This page collects calculated maximum zone-centre phonon frequency without LO shift, mean nearest-neighbour distance and minimum optical phonon frequency for 11 crystals of three elements. The calculations were carried out in SIESTA at the PBE+D3 level.

| crystal | max. phonon at Γ, no LO shift (cm⁻¹) | mean nearest-neighbour distance (Å) | min. optical phonon at Γ (cm⁻¹) |
|---|---|---|---|
| LaAlSi (I4_1md) | 428.86 | 2.71 | 107.91 |
| Al5P4N (Imm2) | 636.82 | 2.20 | 107.77 |
| ZnCd3S4 (P-43m) | 310.49 | 2.41 | 58.20 |
| LiAgO (I4/mmm) | 688.94 | 1.98 | 54.12 |
| CaGa2P2 (P6_3/mmc) | 323.25 | 2.54 | 51.05 |
| Zn4TeSe3 (P-43m) | 217.16 | 2.48 | 38.54 |
| GaInS2 (P-6m2) | 336.54 | 2.47 | 23.46 |
| HgCdSe2 (P3m1) | 195.16 | 2.64 | 20.75 |
| GaBiO3 (R-3c) | 665.01 | 2.08 | -130.51 |
| CsNaF2 (P4/mmm) | 257.42 | 2.80 | -140.76 |
| Zn3CdF8 (Pm-3m) | 461.26 | 2.22 | -208.93 |

The mean nearest-neighbour distance of CsNaF2, 2.80 Å, is the largest value in the table. At the other end, 1.98 Å is obtained for LiAgO. When the crystals are compared by maximum zone-centre phonon frequency without LO shift, those with the higher values are mostly found to have a smaller mean nearest-neighbour distance. LaAlSi and ZnCd3S4 go against this. Although the maximum zone-centre phonon frequency without LO shift of LaAlSi (428.86 cm⁻¹) is higher than that of ZnCd3S4 (310.49 cm⁻¹), a larger mean nearest-neighbour distance is obtained for LaAlSi: 2.71 Å against 2.41 Å. Imaginary phonon frequencies are given as negative values in this table, and their presence indicates that the structure is not stable as it stands.